For 11 crystals of space group I4/mmm that contain arsenic, the density of states near the Fermi level, density and lattice parameter a below were calculated with SCAN in VASP 6.6.1. No calculation enters the mean atomic mass, which follows from the formula.

```
crystal   DOS within 0.2 eV of the Fermi level (states/eV per atom)  density (g/cm³)  mean atomic mass (u)   a (Å)
BaRh2As2                                                        0.6              7.8                 98.60  4.0291
BaRu2As2                                                        0.3              7.7                 97.86  4.1547
BaFe2As2                                                        0.6              6.9                 79.77  3.9054
BaNi2As2                                                        0.7              6.8                 80.91  4.0797
SrNi2As2                                                        0.6              6.6                 70.97  4.0866
SrFe2As2                                                        0.5              6.6                 69.83  3.9198
CaNi2As2                                                        0.5              6.3                 61.46  4.0445
CaFe2As2                                                        0.4              6.3                 60.32  3.9404
As2SeO2                                                         0.0              6.1                 52.16  3.5688
RbNi2As2                                                        0.5              5.5                 70.54  4.0042
KFe2As2                                                         0.4              5.2                 60.13  3.5965
```

The mean atomic mass tends to be higher where the lattice parameter a is larger. Compare CaNi2As2 and BaFe2As2: the lattice parameter a is 4.0445 Å against 3.9054 Å, the mean atomic mass 61.46 u against 79.77 u, so CaNi2As2 combines a larger lattice parameter a with a mean atomic mass that is lower. Another pair runs against the tendency: SrNi2As2 has the larger lattice parameter a (4.0866 Å, against 4.0291 Å for BaRh2As2) but the lower mean atomic mass (70.97 u, against 98.60 u). The lattice parameter a is largest for BaRu2As2 (4.1547 Å) and smallest for As2SeO2 (3.5688 Å). Mean lattice parameter a: 4.0537 Å for the 4 crystals that contain nickel, 3.8735 Å for the rest.